We list 11 crystals of four elements in the table below. Each row shows the volume per atom, band gap, effective hole mass and effective electron mass of one crystal. These values were computed with LDA in CP2K 2026.2.

| crystal | structure | volume per atom (Å³) | band gap (eV) | hole mass (mₑ) | electron mass (mₑ) |
|---|---|---|---|---|---|
| Cd4Te2SeS | Pmm2 | 29.559 | 0.3 | 0.11 | 0.044 |
| Mg6CdTe4Se3 | R3m | 29.982 | 1.1 | 0.34 | 0.159 |
| Ga2B2AsN3 | P-6m2 | 13.495 | 0.6 | 0.17 | 0.163 |
| Pb4TeSeS2 | P3m1 | 34.111 | 0.7 | 0.38 | 0.222 |
| MgAlGaO4 | R3m | 10.176 | 3.0 | 1.05 | 0.307 |
| Sb2AsI2Cl | Pmc2_1 | 29.845 | 0.4 | 0.88 | 0.415 |
| ScInSi2O7 | C2 | 11.457 | 3.6 | 2.22 | 0.546 |
| Al2SnPbO6 | R3 | 10.583 | 1.2 | 1.70 | 0.570 |
| Cd4Pb4SeS7 | Cm | 27.324 | 1.2 | 0.47 | 0.871 |
| NaY2FeO6 | R-3 | 10.976 | 0.8 | 0.84 | 1.362 |
| Mg2TiSiO6 | R3 | 9.314 | 3.5 | 1.67 | 2.042 |

- Crystals with a larger effective electron mass mostly have a larger effective hole mass as well.
- Compare Cd4Pb4SeS7 with MgAlGaO4. The effective electron mass is larger for Cd4Pb4SeS7 (0.871 mₑ against 0.307 mₑ). The effective hole mass is smaller for Cd4Pb4SeS7 (0.47 mₑ against 1.05 mₑ). This runs against the tendency.
- The 5 crystals that contain oxygen have a mean effective electron mass of 0.965 mₑ. The remaining crystals have a mean of 0.312 mₑ.
- Among these crystals, the effective electron mass is largest for Mg2TiSiO6 (2.042 mₑ). It is smallest for Cd4Te2SeS (0.044 mₑ).

Measured band gaps are usually larger than those from LDA.